**Selected crystals that contain bismuth: calculated maximum atomic spin moment and band gap**

Listed below are 8 crystals that contain bismuth with their maximum atomic spin moment and band gap. All values were computed with r2SCAN+rVV10 using VASP. The geometries were taken from a prior relaxation with PBE+D3(BJ).

\begin{tabular}{lrr}
\hline
crystal & max. spin moment of an atom (μB) & band gap (eV) \\
\hline
MnBi2Te2Se2 (R-3m) & 4.32 & 0.972 \\
MnBi2Te2Se2 (R3m) & 4.37 & 0.758 \\
MnBi2Te4 (R-3m) & 4.34 & 0.508 \\
MnBiSbTe4 (R3m) & 4.32 & 0.276 \\
VBiSe4 (P2/m) & 1.22 & 0.000 \\
VBiBr2N2 (Amm2) & 2.13 & 0.000 \\
VBiSe4 (P3m1) & 1.57 & 0.000 \\
VBiSe4 (Cm) & 1.04 & 0.000 \\
\hline
\end{tabular}

Crystals with a larger maximum atomic spin moment tend to have a larger band gap. The trend does not hold for MnBi2Te4 relative to MnBi2Te2Se2 (R-3m): maximum atomic spin moment 4.34 μB against 4.32 μB, band gap 0.508 eV against 0.972 eV. The crystal with the larger maximum atomic spin moment thus has the smaller band gap. Although MnBi2Te2Se2 (R3m) and MnBiSbTe4 nearly agree in maximum atomic spin moment, at 4.37 μB and 4.32 μB, their values of band gap are distinct: 0.758 eV and 0.276 eV.